Debye temperature, minimum optical phonon frequency and Poisson's ratio across crystals that contain tungsten

I ran SevenNet-0 calculations in SevenNet on 11 crystals that contain tungsten, and the table below collects their Debye temperature, minimum optical phonon frequency and Poisson's ratio. The mean atomic mass is not a calculated result. It follows directly from the formula.

```
crystal    structure  elastic Debye temperature (K)  min. optical phonon at Γ (cm⁻¹)  mean atomic mass (u)  Poisson's ratio
NbCo3Rh3W      P-4m2                          291.4                               66                 95.28            0.391
TiWSi2        Pmc2_1                          346.1                               90                 71.97            0.379
TaWMoSi6          Cm                          386.0                               82                 69.92            0.355
HfTiW2Si4         Pm                          271.8                               71                 88.30            0.387
WSiC2         P6_3mc                          376.1                               46                 58.99            0.391
TaNbW2       Heusler                          181.7                               25                160.38            0.444
HfWO4         P4/mmm                          397.8                              -55                 71.05            0.333
Hf2VWC4         C2/m                          428.8                               66                 79.98            0.346
CdCuW2O8          P2                          288.1                               66                 55.97            0.335
W2MoSi6         Fmmm                          379.7                               79                 70.24            0.368
CoNiW2          Pmmm                          214.4                               17                121.33            0.436
```

As a rule, the Poisson's ratio is lower where the Debye temperature is higher, with some exceptions. WSiC2 and CdCuW2O8 do not fit the tendency. With 376.1 K against 288.1 K, WSiC2 has the higher Debye temperature, while its Poisson's ratio of 0.391 is higher than the 0.335 of CdCuW2O8. The crystals that contain hafnium, 3 in number, average 0.355 in Poisson's ratio, while the rest average 0.387. The highest Poisson's ratio in the table belongs to TaNbW2, at 0.444, and the lowest to HfWO4, at 0.333.

Negative entries in this table are imaginary frequencies. They show that the structure is not stable in this form.